Below are 12 single layers. The effective electron mass and effective hole mass shown for them are PBEsol results from GPAW.

| crystal | electron mass (mₑ) | hole mass (mₑ) |
|---|---|---|
| InS | 0.237 | 3.6 |
| Ta2BiPS4O4 | 0.633 | 2.6 |
| In8Te4Se3S | 0.192 | 1.7 |
| PbO | 0.386 | 1.5 |
| InF | 0.442 | 0.7 |
| SrO | 0.827 | 0.6 |
| InSiTeS2 | 0.477 | 0.6 |
| CdBiS2Cl | 0.203 | 0.4 |
| As2Se3 | 0.917 | 0.4 |
| Ta2BiSbS4O4 | 0.513 | 0.4 |
| Ta2BiAsS4O4 | 0.531 | 0.3 |
| Hg6TeSe2S3 | 0.211 | 0.3 |

Sorting by effective hole mass does not sort the effective electron mass. The two look unrelated in this set of crystals.